# A table of volume per atom and shear modulus for crystals of space group Pmn2_1

The table below lists the volume per atom and shear modulus of 17 crystals of space group Pmn2_1, all calculated with SevenNet-0 in SevenNet.

```
crystal	volume per atom (Å³)	shear modulus (GPa)
LiAgCl2	24.450	5.9
CuAg2Sn	17.781	12.0
ZnCd2TeSeS	28.431	13.9
Zn2TeSe	26.531	16.3
Pt2SiGe	16.323	17.9
PdPtGe2	16.704	19.9
NiPdGe2	15.060	22.1
GaInAsP	24.791	23.7
AlInAsP	24.634	26.4
PdPtSi2	15.241	28.8
Ru2AsP	14.625	36.7
FeAsI	19.404	45.3
MnCoAs2	13.771	49.8
TiCo2MoSi2	12.846	53.3
ZrTiSi2	16.372	63.3
TaNbO4	12.148	67.6
LaYSc2O6	13.092	71.1
```

Where the shear modulus is higher, the volume per atom is mostly smaller. Against this trend, FeAsI has a higher shear modulus than NiPdGe2 (45.3 GPa and 22.1 GPa), but a volume per atom that is larger, 19.404 Å³ as opposed to 15.060 Å³. Another counterexample is provided by GaInAsP and CuAg2Sn. With 23.7 GPa, GaInAsP has a higher shear modulus than CuAg2Sn, which has 12.0 GPa, but the volume per atom of GaInAsP, 24.791 Å³, is larger than that of CuAg2Sn, 17.781 Å³.

These calculations leave open whether each crystal can be made. Several may exist only on paper.